Calculated density of states near the Fermi level and maximum atomic spin moment are given below for 13 nickel vacancies. All values were obtained with r2SCAN using the unnamed code. Before these calculations, the structures had been relaxed using PBEsol.

| crystal | crystal structure | defect | DOS within 0.4 eV of the Fermi level (states/eV per atom) | max. spin moment of an atom (μB) |
|---|---|---|---|---|
| NiPt3 | Cu3Au type | Ni vacancy, cell of 31 atoms | 1.13 | 1.057 |
| CoNiPt2 | Cmmm | Ni vacancy, cell of 31 atoms | 0.86 | 2.212 |
| FeNi4Pd2Pt | Pmm2 | Ni vacancy (site 4 of 4), −0.5% biaxial strain in the (010) plane, cell of 31 atoms | 0.84 | 3.252 |
| MnCo4Ni3 | P-4m2 | Ni vacancy (next to 8 Co, 2 Mn and 2 Ni), cell of 31 atoms | 0.81 | 3.360 |
| FeCoNi6 | P4/mmm | Ni vacancy (next to 2 Co, 2 Fe and 8 Ni), cell of 31 atoms | 0.79 | 3.165 |
| FeNi | Fmmm | Ni vacancy (next to 7 Fe and 5 Ni), cell of 31 atoms | 0.71 | 2.998 |
| AlCoNiCu | I-4m2 | Ni vacancy, cell of 31 atoms | 0.63 | 1.578 |
| MnFe2Ni5 | C222 | Ni vacancy (site 1 of 4), cell of 31 atoms | 0.62 | 3.485 |
| MnNiP | P-62m | Ni vacancy, cell of 26 atoms | 0.58 | 2.999 |
| MnFeNiPt | P4mm | Ni vacancy, cell of 31 atoms | 0.57 | 3.753 |
| HfCoNiSi2 | I-4m2 | Ni vacancy, cell of 24 atoms | 0.50 | 0.744 |
| Mn3Ni2Si | Fd-3m | Ni vacancy, cell of 23 atoms | 0.43 | 3.656 |
| Al2NiO4 | spinel | Ni vacancy, cell of 27 atoms | 0.15 | 1.877 |

Within this set, the maximum atomic spin moment and the density of states near the Fermi level vary largely independently of each other. Among the 5 crystals that contain manganese, the maximum atomic spin moment averages 3.451 μB. Among the remaining crystals it averages 2.110 μB.